This table collects substitution energy and change in volume per atom for 10 indium-doped crystals, each calculated with PET-OMat-S in UPET.

| crystal | crystal structure | defect | substitution energy (eV) | change in volume (%) |
|---|---|---|---|---|
| Si3N4 | I-43d | In-doped, cell of 28 atoms | 4.4 | 4.97 |
| Si3Ge3N8 | Cc | In-doped, cell of 28 atoms | 2.6 | 3.32 |
| Si7Ge | R3m | In-doped, cell of 32 atoms | 1.2 | 1.89 |
| Zn2SeS | P3m1 | In-doped, cell of 36 atoms | 1.1 | 1.60 |
| KHgSb | P-6m2 | In-doped, cell of 24 atoms | 0.3 | 1.40 |
| Ge3Sn2 | Cm | In-doped, cell of 30 atoms | 0.4 | 1.31 |
| SiGe | zinc blende | In-doped, cell of 54 atoms | 0.9 | 1.16 |
| NbN | NiAs type | In-doped, cell of 36 atoms | 4.0 | 0.95 |
| Hg4TeSe3 | P3m1 | In-doped, cell of 32 atoms | -0.7 | 0.37 |
| BeCdSn2P4 | I-4 | In-doped, cell of 32 atoms | 0.2 | 0.02 |

Substitution energy ranges from -0.7 eV for In-doped Hg4TeSe3 up to 4.4 eV for In-doped Si3N4. On the whole, substitution energy follows change in volume per atom: where the change in volume per atom is larger, the substitution energy tends to be higher. Compare In-doped Zn2SeS with In-doped NbN. In-doped Zn2SeS has the larger change in volume per atom, 1.60 % against 0.95 %, and still its substitution energy of 1.1 eV is lower than the 4.0 eV of In-doped NbN. The energies assume neutral defects and atoms exchanged with the pure elements.